Table of minimum optical phonon frequency and bulk modulus across crystals that contain antimony

For 14 crystals that contain antimony we calculated the minimum optical phonon frequency and bulk modulus with PET-MAD-S 1.6+D3(BJ), using UPET. The results are collected in the table below.

<table>
<tr><th>crystal</th><th>structure</th><th>min. optical phonon at Γ (cm⁻¹)</th><th>bulk modulus (GPa)</th></tr>
<tr><td>B7Sb4P3</td><td>R3m</td><td>60.23</td><td>133.21</td></tr>
<tr><td>Ga6SbAsP4</td><td>Pm</td><td>53.23</td><td>72.25</td></tr>
<tr><td>Ga3In3Sb2As4</td><td>Cm</td><td>44.74</td><td>56.05</td></tr>
<tr><td>In3SbAsP</td><td>Cm</td><td>48.37</td><td>55.50</td></tr>
<tr><td>BiSbS3</td><td>R3m</td><td>45.72</td><td>39.55</td></tr>
<tr><td>InSbSe3</td><td>R3m</td><td>44.29</td><td>39.45</td></tr>
<tr><td>Sb2Se3</td><td>R-3m</td><td>53.41</td><td>37.96</td></tr>
<tr><td>SbAsTeSe2</td><td>P2/m</td><td>−78.60</td><td>36.71</td></tr>
<tr><td>BiSb3Te2Se4</td><td>Pm</td><td>37.98</td><td>34.38</td></tr>
<tr><td>In3SbSe4S2</td><td>Cm</td><td>16.47</td><td>31.13</td></tr>
<tr><td>BiSbTe2Se</td><td>Cm</td><td>33.80</td><td>30.13</td></tr>
<tr><td>BiSb3Te5Se</td><td>Cm</td><td>38.44</td><td>28.45</td></tr>
<tr><td>BiSbS2I2</td><td>Pmc2_1</td><td>28.47</td><td>21.45</td></tr>
<tr><td>SbAsI6</td><td>R3</td><td>43.26</td><td>12.88</td></tr>
</table>

The highest minimum optical phonon frequency in the table belongs to B7Sb4P3, and the lowest minimum optical phonon frequency belongs to SbAsTeSe2. The table shows a positive tendency between minimum optical phonon frequency and bulk modulus. A higher minimum optical phonon frequency mostly comes with a higher bulk modulus. A counterexample: SbAsI6 (minimum optical phonon frequency 43.26 cm⁻¹, bulk modulus 12.88 GPa) and SbAsTeSe2 (minimum optical phonon frequency −78.60 cm⁻¹, bulk modulus 36.71 GPa). The minimum optical phonon frequency of SbAsI6 is higher, yet its bulk modulus is lower. A second exception is Sb2Se3, which has a higher minimum optical phonon frequency than Ga3In3Sb2As4 (53.41 cm⁻¹ against 44.74 cm⁻¹), yet its bulk modulus is lower than that of Ga3In3Sb2As4 (37.96 GPa against 56.05 GPa). Averaged over the 4 crystals that contain tellurium, the minimum optical phonon frequency is 7.90 cm⁻¹, compared with 43.82 cm⁻¹ for the remaining crystals. In the phonon table, a negative frequency stands for an imaginary one. When such a value appears, the structure is not stable in the form given and should not be treated as a stable result.